### Computed mean nearest-neighbour distance and ionisation energy of films with (110) faces that contain silicon

This page collects calculated values of mean nearest-neighbour distance and ionisation energy for 9 films with (110) faces that contain silicon. All calculations were carried out in the unnamed plane-wave code with r2SCAN.

| crystal | crystal structure | film | mean nearest-neighbour distance (Å) | ionisation energy (eV) |
|---|---|---|---|---|
| SnSiO4(110) | C222_1 | 15.3 Å | 1.681 | 8.67 |
| HfSiO4(110) | I4_1/amd | 4.7 Å | 1.721 | 8.16 |
| Th5Si5Se4O16(110) | – | 13 Å, Se at the surface | 1.846 | 5.73 |
| K2SiF6(110) | Fm-3m | 8.6 Å | 1.931 | 8.74 |
| SiS2(110) | I-42d | 11.7 Å | 2.089 | 7.03 |
| Cu2SiS3(110) | Cmc2_1 | 16.3 Å | 2.157 | 5.44 |
| VCoSi(110) | half-Heusler | 11.5 Å | 2.274 | 4.48 |
| BaSrSi4(110) | C222_1 | 20.0 Å | 2.667 | 3.33 |
| CdSiBi2(110) | I-42d | 6.9 Å | 2.711 | 4.50 |

The largest mean nearest-neighbour distance in the table belongs to CdSiBi2(110) (2.711 Å), and the smallest to SnSiO4(110) (1.681 Å). Crystals with a larger mean nearest-neighbour distance tend to have a lower ionisation energy, although the trend is not without exceptions. One departure concerns K2SiF6(110) and HfSiO4(110). The mean nearest-neighbour distance is 1.931 Å for K2SiF6(110) and 1.721 Å for HfSiO4(110), while the ionisation energy is 8.74 eV and 8.16 eV respectively, so the ionisation energy of K2SiF6(110) is higher despite the larger mean nearest-neighbour distance.